## Maximum zone-centre phonon frequency without LO shift, mean nearest-neighbour distance and Fermi velocity in a set of crystals that contain platinum

The table below lists the maximum zone-centre phonon frequency without LO shift, mean nearest-neighbour distance and Fermi velocity of 9 crystals that contain platinum, all calculated with PBE in GPAW.

```
crystal      structure  max. phonon at Γ, no LO shift (cm⁻¹)  mean nearest-neighbour distance (Å)  mean Fermi velocity (×10⁵ m/s)
PtPb         NiAs type                                 154.3                                2.828                           7.543
Ti2PtMo        Heusler                                 258.4                                2.723                           3.414
Cu2PdPt           C2/m                                 232.7                                2.663                           5.967
TiCoPtMo         F-43m                                 227.4                                2.645                           1.968
Cu2Pt            P-3m1                                 232.8                                2.592                           8.023
ZnAlPt    half-Heusler                                 247.9                                2.578                           9.590
PtMoSi    half-Heusler                                 248.2                                2.565                           2.335
PdPtSi    half-Heusler                                 312.7                                2.486                           6.203
CoPtSi    half-Heusler                                 371.8                                2.391                           5.417
```

Knowing the maximum zone-centre phonon frequency without LO shift of a crystal here tells us little about its Fermi velocity. Of the crystals in the table, ZnAlPt has the highest Fermi velocity, at 9.590 ×10⁵ m/s, and TiCoPtMo has the lowest Fermi velocity, at 1.968 ×10⁵ m/s.